Values of elastic constant C44, elastic constant C12 and volume per atom are given for 11 crystals that contain fluorine. They were obtained from PET-MAD-S 1.6 calculations run in UPET.

| crystal | C44 (GPa) | C12 (GPa) | volume per atom (Å³) |
|---|---|---|---|
| LiAlF4 (P-43m) | 37.4 | 40.20 | 11.6 |
| Li2PbF6 (P321) | 19.6 | 34.00 | 11.9 |
| RbWN2F (P4/mmm) | 87.9 | 84.09 | 13.6 |
| CsMgF3 (cubic perovskite) | 54.2 | 53.64 | 14.7 |
| NaTlGeF6 (F-43m) | 14.6 | 22.05 | 15.7 |
| ScF3 (ReO3 type) | 18.7 | 19.57 | 16.4 |
| AlSnS2F (P4/mmm) | 53.2 | 70.86 | 17.1 |
| RbClF2 (R-3m) | 13.7 | 16.07 | 19.0 |
| Y3Ge2F (P-4m2) | 15.1 | 48.72 | 23.8 |
| LaH2F (P4/mmm) | 3.0 | 5.46 | 25.7 |
| NaSnBr2F (P4/mmm) | 1.3 | 12.50 | 30.6 |

No crystal in the table exceeds NaSnBr2F in volume per atom (30.6 Å³), and none falls below LiAlF4 (11.6 Å³). A larger volume per atom mostly goes with a lower elastic constant C44 in these crystals. Counter to this, RbWN2F combines a larger volume per atom than LiAlF4 (13.6 Å³ against 11.6 Å³) with a higher elastic constant C44 (87.9 GPa against 37.4 GPa). Comparison of CsMgF3 with Li2PbF6 gives a further exception. For volume per atom, CsMgF3 gives 14.7 Å³ and Li2PbF6 gives 11.9 Å³, so CsMgF3 has the larger volume per atom. For elastic constant C44, CsMgF3 gives 54.2 GPa and Li2PbF6 gives 19.6 GPa, so the elastic constant C44 of CsMgF3 is higher.